Energy above the bulk and minimum direct gap of sheets that contain selenium

We report here the energy above the bulk and minimum direct gap of 10 sheets that contain selenium, each calculated with PBEsol+D3(BJ) in SIESTA.

| crystal | form | energy above the bulk (J/m²) | minimum direct gap (eV) |
|---|---|---|---|
| BiSbTe2Se | 3 layers | 0.908 | 0.28 |
| Sb2As2Te5Se | single layer | 0.839 | 0.72 |
| Bi2Se3 | 3 layers | 0.764 | 0.38 |
| BiSbSe3 | 3 layers | 0.712 | 0.26 |
| SnSe2 | 4 layers | 0.676 | 0.81 |
| SnSeS | 2 layers | 0.633 | 0.76 |
| HgPbTeSe | single layer | 0.588 | 0.69 |
| Ga2In2TeSe3 | single layer | 0.490 | 1.25 |
| In4TeSe2S | 2 layers | 0.488 | 1.19 |
| GaSe | 3 layers | 0.485 | 1.41 |

Of all entries, BiSbTe2Se has the highest energy above the bulk (0.908 J/m²) and GaSe the lowest (0.485 J/m²). Crystals with a higher energy above the bulk tend to have a smaller minimum direct gap. One departure from this trend involves Sb2As2Te5Se and BiSbSe3: although the energy above the bulk of Sb2As2Te5Se is higher (0.839 J/m² versus 0.712 J/m²), its minimum direct gap, 0.72 eV, is larger than that of BiSbSe3, 0.26 eV.